**Calculated ionisation energy, band gap and electron affinity for films that contain chlorine**

The table lists 9 films that contain chlorine together with their ionisation energy, band gap and electron affinity. All values were calculated with HSE06@PBE in GPAW. The crystal structures were relaxed beforehand with r2SCAN, a different method from the one used for these values.

\begin{tabular}{lrrrrr}
\hline
crystal & crystal structure & film & ionisation energy (eV) & band gap (eV) & electron affinity (eV) \\
\hline
SrCl2(110) & fluorite & 12.2 Å & 7.118 & 5.8 & 1.319 \\
KCl(110) & rock salt & 11.0 Å & 6.781 & 5.6 & 1.188 \\
CsGeBr2Cl(010) & Cm & 8.0 Å & 6.451 & 4.0 & 2.491 \\
Cs2NaInCl6(110) & Fm-3m & 11.1 Å & 7.844 & 4.3 & 3.507 \\
AgCl(001) & rock salt & 10.9 Å & 6.715 & 2.6 & 4.140 \\
CaClF(11-20) & P6\_3/mmc & 3.9 Å & 9.204 & 7.4 & 1.780 \\
K5Br2Cl3(100) & C2/m & 19.9 Å & 7.308 & 5.1 & 2.230 \\
LaCl3(0001) & P6\_3/m & 6.6 Å & 7.819 & 6.5 & 1.367 \\
RbCl(001) & rock salt & 16.7 Å & 7.028 & 6.0 & 0.998 \\
\hline
\end{tabular}

For most crystals here, the band gap and the electron affinity change in opposite directions. A larger band gap usually comes with a smaller electron affinity. The tendency does not hold everywhere. Take CaClF(11-20) and KCl(110). The band gap of CaClF(11-20) is 7.4 eV and that of KCl(110) is 5.6 eV, so CaClF(11-20) has the larger band gap. Even so, the electron affinity of CaClF(11-20) is larger than that of KCl(110), 1.780 eV compared with 1.188 eV. AgCl(001) has the largest electron affinity in the table, 4.140 eV. At the other end, RbCl(001) has the smallest electron affinity, 0.998 eV.